Calculated Poisson's ratio, density and Young's modulus of elemental crystals

The values below are Poisson's ratio, density and Young's modulus of 7 elemental crystals, computed with rVV10 as implemented in the unnamed code.

\begin{tabular}{lrrr}
\hline
crystal & Poisson's ratio & density (g/cm³) & Young's modulus (GPa) \\
\hline
Ac (fcc) & 0.270 & 8.212 & 35.87 \\
Y (fcc) & 0.264 & 4.584 & 59.19 \\
Sc (fcc) & 0.310 & 3.073 & 61.75 \\
Se (P3\_121) & 0.263 & 4.899 & 37.49 \\
Te (P3\_121) & 0.258 & 5.962 & 40.81 \\
La (fcc) & 0.271 & 6.192 & 38.41 \\
C (diamond) & 0.069 & 3.465 & 1092.96 \\
\hline
\end{tabular}

As a tendency, Young's modulus and density move in opposite directions across these crystals. Te has a higher Young's modulus than Se (40.81 GPa against 37.49 GPa), yet its density is higher: 5.962 g/cm³ against 4.899 g/cm³.